# Computed band gap, formation energy and mean nearest-neighbour distance: crystals that contain magnesium

For 10 crystals that contain magnesium, band gap, formation energy and mean nearest-neighbour distance were calculated with WC in SIESTA and are tabulated below.

```
crystal      structure  band gap (eV)  formation energy (eV/atom)  mean nearest-neighbour distance (Å)
MgSiO3            C2/m          4.305                     -2.7082                                 1.79
MgAlSi          P4/nmm          0.000                     -0.0492                                 2.64
Mg2Mn2Te3Se       P3m1          0.000                     -0.5086                                 2.85
MgZn3O4          Pm-3m          1.263                     -1.8757                                 2.13
Mg4In8SbAs3         Cm          0.000                     -0.1257                                 2.79
Mg3ZnSe4          P3m1          2.001                     -1.0884                                 2.54
Mg2CuAg3          R-3m          0.000                     -0.0983                                 2.74
MgHgSi2S6           R3          1.289                     -0.7274                                 2.35
KMg2Zn2AsO3       Amm2          0.653                     -1.3973                                 2.10
BaCaY2Mg8         P3m1          0.000                     -0.0826                                 3.19
```

Of all entries, BaCaY2Mg8 has the largest mean nearest-neighbour distance, at 3.19 Å, and MgSiO3 the smallest, at 1.79 Å. Crystals whose mean nearest-neighbour distance is larger tend to have a smaller band gap. This does not hold for Mg3ZnSe4 and KMg2Zn2AsO3. Although Mg3ZnSe4 has the larger mean nearest-neighbour distance (2.54 Å against 2.10 Å), its band gap of 2.001 eV is larger than the 0.653 eV of KMg2Zn2AsO3.